# Computed gap between filled and empty levels and maximum atomic spin moment across phosphorus-doped crystals that contain oxygen

Each of the 7 phosphorus-doped crystals that contain oxygen in the table was calculated with PBE in Quantum ESPRESSO 7.5, and the rows give the resulting gap between filled and empty levels and maximum atomic spin moment.

```
crystal  crystal structure                                                              defect  gap between filled and empty levels (eV)  max. spin moment of an atom (μB)
CsHSO4              P2_1/c                                           P-doped, cell of 28 atoms                                     0.629                              0.29
MgZn5O6               P3m1                                           P-doped, cell of 36 atoms                                     0.000                              0.27
SiO2              P4_2/mnm  P-doped, −3.6% biaxial strain in the (001) plane, cell of 24 atoms                                     0.560                              0.29
LiMgVO4               Cmcm                                           P-doped, cell of 28 atoms                                     0.000                              0.31
SiGeO4                  C2                                           P-doped, cell of 36 atoms                                     1.396                              0.39
MgZnO2                P3m1                                           P-doped, cell of 36 atoms                                     0.000                              0.30
InHO2               Pmn2_1                                           P-doped, cell of 32 atoms                                     0.593                              0.22
```

No crystal here exceeds P-doped SiGeO4 in maximum atomic spin moment, which reaches 0.39 μB, and none falls below P-doped InHO2, which comes to 0.22 μB. For this set of crystals, knowing the maximum atomic spin moment says little about the gap between filled and empty levels.